# Table of density of states near the Fermi level and work function for films with (111) faces

The table below lists the density of states near the Fermi level and work function of 10 films with (111) faces, all calculated with MS2 in GPAW. We took the crystal structures as relaxed beforehand with PBEsol.

| crystal | crystal structure | film | DOS within 0.2 eV of the Fermi level (states/eV per atom) | work function (eV) |
|---|---|---|---|---|
| Au2Pd3(111) | – | 11 Å, Au at the surface | 1.11 | 5.293 |
| Au(111) | fcc | 14.1 Å | 0.29 | 5.289 |
| Pd(111) | – | 11 Å, Pd at the surface | 2.00 | 5.232 |
| TaCo3(111) | Cu3Au type | 10.4 Å | 0.82 | 5.061 |
| Ru(111) | fcc | 13.0 Å | 1.23 | 5.030 |
| Cu3Au(111) | Cu3Au type | 8.6 Å | 0.29 | 4.999 |
| Cu(111) | – | 8 Å, Cu at the surface | 0.33 | 4.898 |
| Fe2Au(111) | – | 7 Å, Fe at the surface | 1.56 | 4.487 |
| Sc3Zr3Al2(111) | – | 10 Å, Zr at the surface | 1.24 | 4.080 |
| TiZn3(111) | Cu3Au type | 11.1 Å | 0.74 | 3.915 |

Knowing the work function of a crystal here tells us little about its density of states near the Fermi level. Au2Pd3(111) and Au(111) have nearly the same work function (5.293 eV and 5.289 eV) but clearly different densities of states near the Fermi level: 1.11 states/eV per atom and 0.29 states/eV per atom.